A table of 18 films that contain nitrogen is given below, with the minimum direct gap and electron affinity of each. These quantities were computed with PBEsol, and VASP was used for the calculations. The structures were not relaxed in these calculations. They had already been relaxed with PBE.

| crystal | crystal structure | film | minimum direct gap (eV) | electron affinity (eV) |
|---|---|---|---|---|
| BN(11-20) | wurtzite | 12.8 Å | 4.2 | 2.8 |
| LiSiNO(100) | Pca2_1 | 13.1 Å | 3.7 | 2.5 |
| Si2N2O(010) | Cmc2_1 | 8.3 Å | 3.0 | 3.7 |
| AlN(110) | zinc blende | 4.7 Å | 2.0 | 3.7 |
| TaNO(001) | P2_1/c | 7.7 Å | 2.0 | 5.0 |
| NbNO(110) | I4_1md | 8.4 Å | 1.7 | 4.6 |
| ZnGeN2(010) | Pna2_1 | 6.5 Å | 1.6 | 4.5 |
| Ge2N2O(010) | Cmc2_1 | 8.8 Å | 1.5 | 5.1 |
| AlBPN(11-20) | P3m1 | 11.1 Å | 1.5 | 3.5 |
| Al3AsN2(100) | Imm2 | 9.9 Å | 1.3 | 3.9 |
| YAl2InN4(11-20) | P3m1 | 8.5 Å | 1.3 | 3.1 |
| Sn3N4(0001) | P6_3/m | 3.5 Å | 1.3 | 5.0 |
| Lu2Si3N4O3(100) | P-42_1m | 7.6 Å | 1.3 | 3.3 |
| B2PN(11-20) | R3m | 5.8 Å | 1.1 | 4.3 |
| Mg2SiSnN4(100) | I-4 | 4.7 Å | 0.9 | 3.7 |
| YN(110) | rock salt | 10.4 Å | 0.6 | 2.4 |
| YSc2GaN4(110) | – | 10 Å, Ga at the surface | 0.2 | 4.6 |
| Ge2SnN4(010) | P2_1/m | 8.1 Å | 0.2 | 5.7 |

If only the 3 crystals that contain yttrium are considered, a mean minimum direct gap of 0.7 eV is obtained, compared with 1.8 eV for the remaining crystals. The electron affinity does not follow the minimum direct gap in any clear way for the crystals listed here.